The table below lists 7 films with (311) faces with their mean nearest-neighbour distance, work function, surface energy and density of states near the Fermi level. All of these values come from PBEsol calculations run in GPAW 26.7.0.

```
crystal,crystal structure,film,mean nearest-neighbour distance (Å),work function (eV),surface energy (J/m²),DOS within 0.2 eV of the Fermi level (states/eV per atom)
Cu(311),fcc,9.7 Å,2.4754,4.6,1.887,0.33
Pt(311),fcc,7.1 Å,2.6646,5.7,2.223,1.72
AuGe2(311),fluorite,5.6 Å,2.5718,4.6,0.739,0.39
Mo(311),bcc,6.6 Å,2.5648,4.0,3.521,0.95
Rh(311),fcc,17.1 Å,2.6355,4.9,2.833,1.46
Nb(311),bcc,5.5 Å,2.6387,3.7,2.795,1.46
Ta(311),bcc,5.4 Å,2.6681,3.9,3.080,1.45
```

The density of states near the Fermi level is highest for Pt(311) (1.72 states/eV per atom) and lowest for Cu(311) (0.33 states/eV per atom). As a rough pattern, crystals with a higher density of states near the Fermi level also tend to have a larger mean nearest-neighbour distance, though not every pair follows it. Not every pair fits. For Rh(311) the density of states near the Fermi level is 1.46 states/eV per atom and for Ta(311) it is 1.45 states/eV per atom, so Rh(311) is ahead there. Its mean nearest-neighbour distance, however, is smaller: 2.6355 Å for Rh(311), 2.6681 Å for Ta(311).